### Computed longitudinal speed of sound and elastic constant C44 in crystals that contain aluminium

The table lists the longitudinal speed of sound and elastic constant C44 of 8 crystals that contain aluminium, calculated with PET-OMAD-S in UPET 0.3.1.

<table>
<tr><th>crystal</th><th>longitudinal speed of sound (km/s)</th><th>C44 (GPa)</th></tr>
<tr><td>Sc2AlBN4 (P4/mmm)</td><td>9.936</td><td>157.2</td></tr>
<tr><td>Al2Pt (antifluorite)</td><td>4.896</td><td>52.6</td></tr>
<tr><td>AlCu2Ag2 (I4mm)</td><td>4.301</td><td>69.8</td></tr>
<tr><td>NbAl2W5 (P-4m2)</td><td>5.178</td><td>94.0</td></tr>
<tr><td>YSc2Al2N5 (R3m)</td><td>9.003</td><td>121.6</td></tr>
<tr><td>Al3Ga3Sb5As (P3m1)</td><td>4.271</td><td>24.8</td></tr>
<tr><td>TaAl3 (I4/mmm)</td><td>5.777</td><td>87.2</td></tr>
<tr><td>Al5Mo (P6_322)</td><td>7.714</td><td>99.5</td></tr>
</table>

Crystals with a higher longitudinal speed of sound tend to have a higher elastic constant C44 as well. One counterexample is Al2Pt, whose longitudinal speed of sound of 4.896 km/s is higher than that of AlCu2Ag2 (4.301 km/s), although its elastic constant C44, 52.6 GPa, is lower than the 69.8 GPa of AlCu2Ag2.